This memo covers 11 crystals that contain aluminium. For each one the table gives the volume per atom, effective hole mass and formation energy, calculated with WC in GPAW.

| crystal | volume per atom (Å³) | hole mass (mₑ) | formation energy (eV/atom) |
|---|---|---|---|
| AlGaO3 (R3c) | 9.268 | 1.5 | -2.49 |
| Al2CO (I-42d) | 11.280 | 1.3 | -1.27 |
| YAlN2 (R-3m) | 11.286 | 0.5 | -1.39 |
| AlB2AsP2 (I-4m2) | 14.998 | 0.3 | -0.18 |
| ZnAl2S4 (spinel) | 17.763 | 0.6 | -1.09 |
| Al2TeC (I-42d) | 18.535 | 0.4 | -0.17 |
| AlInS3 (R3c) | 19.284 | 0.7 | -0.83 |
| Al3AsP2 (P3m1) | 21.273 | 0.3 | -0.55 |
| Al3As2P (Cc) | 22.077 | 0.3 | -0.50 |
| AlAs (zinc blende) | 22.940 | 0.2 | -0.46 |
| Al3Ga3Sb2As3P (P31m) | 24.271 | 0.2 | -0.30 |

Effective hole mass and formation energy broadly move in opposite directions. Most crystals with a larger effective hole mass have a lower formation energy. An example against the trend: Al2TeC has a larger effective hole mass than AlAs, 0.4 mₑ compared with 0.2 mₑ, and still a higher formation energy, -0.17 eV/atom compared with -0.46 eV/atom. The same happens with AlInS3 and YAlN2. Although AlInS3 has the larger effective hole mass (0.7 mₑ versus 0.5 mₑ), its formation energy is higher: -0.83 eV/atom against -1.39 eV/atom for YAlN2. Crystals that contain arsenic (5 of them) average -0.40 eV/atom in formation energy, while the remaining ones average -1.21 eV/atom.